The following table gives calculated defect formation energy, maximum shift of a host atom and outward shift of the neighbours for 10 point defects in crystals that contain molybdenum. The calculations used LDA and were carried out in Quantum ESPRESSO.

\begin{tabular}{lrrrrr}
\hline
crystal & crystal structure & defect & defect formation energy (eV) & max. shift of a host atom (Å) & mean outward shift of neighbours (Å) \\
\hline
MoSiGe & I4mm & Ge-on-Mo antisite, cell of 27 atoms & 4.769 & 0.07 & 0.063 \\
WMoSi3Ge & P4mm & Si-on-W antisite, cell of 24 atoms & 4.588 & 0.05 & 0.024 \\
WMo2Si6 & C222 & Mo vacancy, cell of 35 atoms & 3.055 & 0.11 & -0.071 \\
MoSeS & P6\_3mc & Se vacancy, cell of 23 atoms & 2.866 & 0.05 & -0.040 \\
TaMoN2 & P-3m1 & Ta vacancy, cell of 35 atoms & 1.994 & 0.11 & 0.021 \\
Mo3Ge & Pm-3n & Mo vacancy, cell of 31 atoms & 1.972 & 0.11 & -0.041 \\
TiAlMoC & P-6m2 & Al-on-Mo antisite, cell of 32 atoms & 1.191 & 0.03 & 0.011 \\
MoTeSe & P-3m1 & Te-on-Se antisite, +1.2\% biaxial strain in the (0001) plane, cell of 24 atoms & 0.513 & 0.06 & 0.058 \\
Nb2W2Mo & I4/mmm & W-on-Mo antisite, cell of 25 atoms & 0.161 & 0.01 & 0.006 \\
MoN & P6\_3/mmc & Mo vacancy (site 1 of 2), cell of 31 atoms & 0.034 & 0.16 & 0.029 \\
\hline
\end{tabular}

The largest outward shift of the neighbours in the table belongs to the Ge-on-Mo antisite in MoSiGe, and the smallest outward shift of the neighbours belongs to the Mo vacancy in WMo2Si6. Knowing the maximum shift of a host atom of a crystal in this set does not tell you much about its outward shift of the neighbours.

The defects are neutral, and their energies are for atoms exchanged with the pure elements.